## Point defects in crystals that contain aluminium: calculated maximum gap near the Fermi level and maximum atomic spin moment

Below are the maximum gap near the Fermi level and maximum atomic spin moment for 16 point defects in crystals that contain aluminium. All values come from r2SCAN calculations that I ran in VASP.

| crystal | crystal structure | defect | max. gap near the Fermi level (eV) | max. spin moment of an atom (μB) |
|---|---|---|---|---|
| Mg2Al3GaO8 | Cm | Mg vacancy (site 2 of 2), cell of 27 atoms | 3.3 | 0.5 |
| AlGa2InO6 | R3 | Al vacancy, cell of 39 atoms | 2.7 | 0.5 |
| AlBN2 | P3m1 | Si-doped, cell of 36 atoms | 2.6 | 0.1 |
| AlN | wurtzite | Ge-doped, cell of 48 atoms | 2.6 | 0.3 |
| Al2O3 | R-3c | V-doped, cell of 40 atoms | 2.6 | 1.8 |
| ScAlInN3 | P3m1 | Zn-doped, cell of 24 atoms | 1.9 | 0.1 |
| Al2Se3 | R3 | Sb-doped, cell of 40 atoms | 1.7 | 0.1 |
| ScAl2Ga3N6 | Cm | 5.56% C | 1.6 | 0.4 |
| AlGaB4N6 | Pm | Ge-doped, cell of 24 atoms | 1.1 | 0.1 |
| AlGaS3 | Cm | Al vacancy (4-fold site), cell of 29 atoms | 0.9 | 0.4 |
| Al4As3P | Pmm2 | P vacancy, cell of 31 atoms | 0.8 | 0.1 |
| InAlN2 | R3m | C-doped, cell of 28 atoms | 0.8 | 0.2 |
| AlAgO2 | R-3m | P-doped, cell of 52 atoms | 0.8 | 0.3 |
| Al2Ga3InN6 | Cm | 25% Mn | 0.7 | 3.7 |
| Al3GaP4 | Cm | Ga-on-P antisite (site 2 of 4), cell of 32 atoms | 0.6 | 0.4 |
| Sr6AlGaN6 | P-6 | C-doped, cell of 28 atoms | 0.5 | 0.4 |

Of all entries, the Mg vacancy in Mg2Al3GaO8 shows the largest maximum gap near the Fermi level (3.3 eV), while C-doped Sr6AlGaN6 shows the smallest maximum gap near the Fermi level (0.5 eV). Knowing the maximum gap near the Fermi level of a crystal in this set tells me little about its maximum atomic spin moment.